## Calculated volume per atom, formation energy and density of states near the Fermi level of crystals that contain hafnium

The table below lists the volume per atom, formation energy and density of states near the Fermi level of 12 crystals that contain hafnium, calculated with HSE06 in the unnamed plane-wave code.

\begin{tabular}{lrrrr}
\hline
crystal & structure & volume per atom (Å³) & formation energy (eV/atom) & DOS within 0.2 eV of the Fermi level (states/eV per atom) \\
\hline
HfNiGe & P6\_3mc & 15.51 & -0.819 & 0.180 \\
Hf3VN4 & Pmmm & 11.18 & -1.704 & 0.182 \\
Hf4CN3 & I4/mmm & 11.80 & -1.649 & 0.211 \\
HfTi2MoN4 & Pmm2 & 10.00 & -1.369 & 0.247 \\
Hf3NbN4 & Pmmm & 11.33 & -1.593 & 0.281 \\
HfTaMoC3 & Imm2 & 11.12 & -0.555 & 0.315 \\
HfTi3N4 & I4/mmm & 9.96 & -1.782 & 0.322 \\
HfTi2TaN4 & Pmm2 & 10.20 & -1.570 & 0.340 \\
HfTiSi & P-62m & 17.08 & -0.828 & 0.354 \\
HfNbMo2N4 & P4/mmm & 10.48 & -0.705 & 0.465 \\
HfMo3N4 & I4/mmm & 10.29 & -0.426 & 0.475 \\
HfMoSi & Fmmm & 16.05 & -0.494 & 0.519 \\
\hline
\end{tabular}

The formation energy does not follow the volume per atom in any recognisable pattern here. At the upper end of the volume per atom values is HfTiSi with 17.08 Å³. At the lower end is HfTi3N4 with 9.96 Å³.